Band gaps across crystals of space group R3m

Below are calculated values of the band gaps for 8 crystals of space group R3m. The method throughout was TM, run in VASP 6.6.1. Before these calculations, all structures were relaxed with r2SCAN. Mean atomic masses are worked out from the formulae alone and are not part of the computed results.

| crystal | mean atomic mass (u) | band gap (eV) |
|---|---|---|
| InCdSbS | 95 | 0.0 |
| TlSiP | 88 | 0.0 |
| Cd5Te2Se3 | 105 | 0.4 |
| Zn5Te2Se3 | 82 | 0.8 |
| InSiP | 58 | 0.9 |
| AlSiP | 29 | 1.1 |
| InGaZnO4 | 45 | 1.2 |
| Sc4ZnAs4S | 58 | 1.3 |

Where the band gap is larger, the mean atomic mass is mostly lower, though not in every case. Compare Sc4ZnAs4S and AlSiP. Although Sc4ZnAs4S has the larger band gap (1.3 eV, with 1.1 eV for AlSiP), its mean atomic mass is higher, at 58 u against 29 u. Mean band gap: 1.1 eV for the 3 crystals that contain zinc, 0.5 eV for all the others.